### Calculated band gap and effective hole mass of crystals that contain lead

Below are calculated values of the band gap and effective hole mass for 10 crystals that contain lead. The method is revPBE, and the program is SIESTA 5.4.2. These calculations start from structures relaxed with PBE. The mean atomic mass in the table was not calculated. It is taken from the formula.

| crystal | structure | band gap (eV) | hole mass (mₑ) | mean atomic mass (u) |
|---|---|---|---|---|
| CdPbSeS | R3m | 0.8 | 0.528 | 108 |
| CdPbSe2 | R3m | 1.0 | 0.776 | 119 |
| HfAl2PbO6 | Imm2 | 3.1 | 1.270 | 54 |
| TiAl2PbO6 | P4/mmm | 0.5 | 2.304 | 41 |
| SrZr2PbO6 | I-42m | 3.4 | 1.905 | 57 |
| SrSn2PbO6 | I-42m | 1.3 | 1.570 | 63 |
| CdPbTe2 | R3m | 1.0 | 0.595 | 144 |
| CaAl4PbS8 | P422 | 3.2 | 1.361 | 44 |
| Pb5Te4S | I4/mmm | 0.6 | 0.131 | 158 |
| CdPbS2 | R3m | 1.3 | 1.016 | 96 |

As a tendency, the effective hole mass is smaller in crystals whose mean atomic mass is higher. This does not hold for every pair. SrZr2PbO6 and CaAl4PbS8 go against this tendency. The mean atomic mass of SrZr2PbO6 is higher, 57 u against 44 u. Yet its effective hole mass is larger, 1.905 mₑ against 1.361 mₑ. The effective hole mass averages 1.762 mₑ over the 4 crystals that contain oxygen. Over the rest it averages 0.735 mₑ. The effective hole mass is largest for TiAl2PbO6, with 2.304 mₑ. It is smallest for Pb5Te4S, with 0.131 mₑ. Consider CdPbS2 1.016 mₑ, CdPbSe2 0.776 mₑ, CdPbTe2 0.595 mₑ. Only one element changes, going down its group. The effective hole mass drops each time.

The band gaps here come from revPBE. Such values are usually smaller than measured ones.